Electron affinity and minimum direct gap in films that contain antimony

For 14 films that contain antimony I give here the electron affinity and minimum direct gap. The values come from my own calculations with PBEsol, run in Quantum ESPRESSO 7.5.

\begin{tabular}{lrrrr}
\hline
crystal & crystal structure & film & electron affinity (eV) & minimum direct gap (eV) \\
\hline
CoSbS(100) & Pmn2\_1 & 3.6 Å & 4.571 & 0.3 \\
Rb3Sb(0001) & P6\_3/mmc & 5.6 Å & 1.749 & 0.5 \\
IrSbTe(010) & Pca2\_1 & 12.8 Å & 4.610 & 0.6 \\
Ga2SbP(10-10) & – & 8 Å, P at the surface & 4.708 & 0.7 \\
InBSbN(11-20) & P3m1 & 3.6 Å & 3.856 & 0.7 \\
B5SbAs4(11-20) & R3m & 6.9 Å & 4.802 & 0.7 \\
BaCd2Sb2(10-11) & – & 7 Å, Ba at the surface & 3.197 & 0.9 \\
Ga2SbAs(110) & – & 8 Å, Sb at the surface & 3.967 & 0.9 \\
GaAlSb2(11-20) & R3m & 8.7 Å & 4.118 & 1.0 \\
Al4SbAs2P(11-20) & R3m & 8.1 Å & 4.346 & 1.2 \\
In3Sb2As(11-20) & P3m1 & 4.5 Å & 3.741 & 1.4 \\
GaIn4SbAs4(11-20) & R3m & 4.3 Å & 3.675 & 1.6 \\
Li2NbSbO6(11-20) & R-3 & 7.7 Å & 4.951 & 2.1 \\
BaTaSbO6(11-20) & P312 & 10.7 Å & 4.664 & 2.6 \\
\hline
\end{tabular}

The electron affinity ranges from 1.749 eV for Rb3Sb(0001) to 4.951 eV for Li2NbSbO6(11-20). Between electron affinity and minimum direct gap there is no evident link in these data.